The following density and volume per atom of 13 crystals of four elements were calculated with GPAW 26.7.0 at the PBEsol level. The mean atomic mass needs no calculation of the crystal and is derived from the formula alone.

```
crystal              density (g/cm³)  mean atomic mass (u)  volume per atom (Å³)
HfMnSi2Pb2 (C2/m)               9.73                   117                20.020
CsGeI2Cl (Pmm2)                 4.37                    99                37.581
Sn6TeSe2S3 (C2/m)               5.93                    91                25.549
Cs2InBiCl6 (P4/mmm)             3.96                    80                33.656
Zr5Hf2CN6 (Cm)                  9.15                    65                11.791
LuTa2AlO8 (Immm)                8.28                    58                11.564
AlGa5As2P4 (P3m1)               4.16                    54                21.604
CsLaNb2O7 (P4/mmm)              5.59                    52                15.381
ZrTiMo4N6 (P-3m1)               8.37                    51                10.030
Si8GeSn2C (Cm)                  3.48                    46                21.717
Si7Ge3SnC5 (Pm)                 4.50                    37                13.681
ZrTiMn2O6 (R3)                  5.06                    34                11.311
Ti4Cr4CN7 (Amm2)                5.88                    32                 8.994
```

Crystals with a higher mean atomic mass mostly have a larger volume per atom as well, though not without exception. The tendency does not hold for Zr5Hf2CN6 and Si8GeSn2C. With a higher mean atomic mass (65 u against 46 u), Zr5Hf2CN6 still has a smaller volume per atom (11.791 Å³ against 21.717 Å³). Among these crystals, the largest volume per atom belongs to CsGeI2Cl and the smallest volume per atom to Ti4Cr4CN7. For the 3 crystals that contain caesium, the mean volume per atom comes to 28.873 Å³, while the other crystals give 15.626 Å³.